## Calculated formation energy, mean nearest-neighbour distance and minimum direct gap of crystals of space group Fd-3m

The table below gives the formation energy, mean nearest-neighbour distance and minimum direct gap of 9 crystals of space group Fd-3m, as calculated with PBE in CP2K.

```
crystal   formation energy (eV/atom)  mean nearest-neighbour distance (Å)  minimum direct gap (eV)
Lu2Hf2O7                      −3.552                                2.109                    3.088
Y2Zr2O7                       −3.480                                2.143                    2.921
La2Zr2O7                      −3.478                                2.181                    4.039
Lu2Zr2O7                      −3.407                                2.135                    2.462
Lu2Ti2O7                      −3.284                                2.023                    2.642
La2Si2O7                      −2.761                                1.982                    3.607
Nb2Pb2O7                      −2.104                                2.113                    1.085
Lu2Pb2O7                      −1.967                                2.215                    0.982
V2Pb2O7                       −1.776                                2.020                    0.325
```

Of the crystals in the table, V2Pb2O7 has the highest formation energy, at −1.776 eV/atom, and Lu2Hf2O7 the lowest, at −3.552 eV/atom. A tendency is apparent: the formation energy is mostly lower in those crystals where the minimum direct gap is larger.

An exception is found in La2Zr2O7 and Lu2Hf2O7. The minimum direct gap of La2Zr2O7 is larger (4.039 eV against 3.088 eV), but its formation energy, at −3.478 eV/atom, is higher than that of Lu2Hf2O7, at −3.552 eV/atom. Averaged over the 3 crystals that contain lead, the formation energy amounts to −1.949 eV/atom. For the others, the average is −3.327 eV/atom. A steady decline in the formation energy is seen as one element moves down its group: Lu2Ti2O7 −3.284 eV/atom, Lu2Zr2O7 −3.407 eV/atom, Lu2Hf2O7 −3.552 eV/atom.